# Table of films that contain caesium with ionisation energy, electron affinity and minimum direct gap

Each row of the table is one of 8 films that contain caesium. The columns give the ionisation energy, electron affinity and minimum direct gap. These are results of LDA calculations in GPAW. Before these calculations, all structures were relaxed with PBEsol.

<table>
<tr><th>crystal</th><th>crystal structure</th><th>film</th><th>ionisation energy (eV)</th><th>electron affinity (eV)</th><th>minimum direct gap (eV)</th></tr>
<tr><td>CsTlICl(110)</td><td>P4mm</td><td>6.8 Å</td><td>5.12</td><td>1.957</td><td>3.17</td></tr>
<tr><td>CsInSe3(010)</td><td>P2_1/c</td><td>11.8 Å</td><td>4.89</td><td>3.393</td><td>1.52</td></tr>
<tr><td>Cs2RbKS6(010)</td><td>Cm</td><td>11.4 Å</td><td>4.67</td><td>3.338</td><td>1.33</td></tr>
<tr><td>CsGaSe3(010)</td><td>P2_1/c</td><td>19.2 Å</td><td>4.50</td><td>2.837</td><td>1.72</td></tr>
<tr><td>CsLuS2(11-20)</td><td>P6_3/mmc</td><td>9.9 Å</td><td>4.14</td><td>2.198</td><td>1.95</td></tr>
<tr><td>CsKZn2P2(11-20)</td><td>–</td><td>8 Å, Cs at the surface</td><td>3.17</td><td>2.111</td><td>1.06</td></tr>
<tr><td>CsHgSe(001)</td><td>–</td><td>7 Å, Cs at the surface</td><td>2.67</td><td>1.704</td><td>1.15</td></tr>
<tr><td>CsKPtC2(11-20)</td><td>–</td><td>10 Å, Cs at the surface</td><td>2.25</td><td>1.371</td><td>0.88</td></tr>
</table>

No crystal in the table has a minimum direct gap above that of CsTlICl(110), which is 3.17 eV. No crystal has one below that of CsKPtC2(11-20), which is 0.88 eV. As a rule, a higher ionisation energy goes with a larger minimum direct gap in this table.

Compare CsInSe3(010) with CsLuS2(11-20). CsInSe3(010) has an ionisation energy of 4.89 eV, CsLuS2(11-20) one of 4.14 eV. Still, CsInSe3(010) has a smaller minimum direct gap, with 1.52 eV against 1.95 eV. Split the table into two groups. The 3 crystals that contain potassium have a mean minimum direct gap of 1.09 eV. The rest have a mean of 1.90 eV.